## Electron affinity, band gap and ionisation energy of sheets that contain bismuth

Below are electron affinity, band gap and ionisation energy of 13 sheets that contain bismuth. We calculated them with GPAW at the r2SCAN level. The crystal structures were relaxed beforehand with PBEsol.

```
crystal   electron affinity (eV)  band gap (eV)  ionisation energy (eV)
GeBi2Te4                   4.050           1.26                     5.3
MgBi2Se4                   4.175           1.12                     5.3
BiSbTe3                    4.195           1.06                     5.3
SrBi2Te4                   4.266           1.54                     5.8
LiBiCl4                    4.388           3.28                     7.7
BiClO                      4.390           3.21                     7.6
MnBi2S4                    4.480           1.29                     5.8
NaBiCl4                    4.553           3.21                     7.8
KBiCl4                     4.582           3.08                     7.7
BiBrO                      4.596           2.86                     7.5
ZnBi2S4                    4.639           1.57                     6.2
CdBi2S4                    4.931           1.48                     6.4
Bi2Se3                     4.944           1.21                     6.2
```

On the whole, the ionisation energy is higher in crystals whose band gap is larger. An example against the trend: SrBi2Te4 has a band gap of 1.54 eV, Bi2Se3 one of 1.21 eV. The ionisation energy of SrBi2Te4 is 5.8 eV, which is lower than 6.2 eV for Bi2Se3.

LiBiCl4 has the largest band gap here (3.28 eV). BiSbTe3 has the smallest (1.06 eV). The 4 crystals that contain chlorine have a mean band gap of 3.19 eV. The others average 1.49 eV.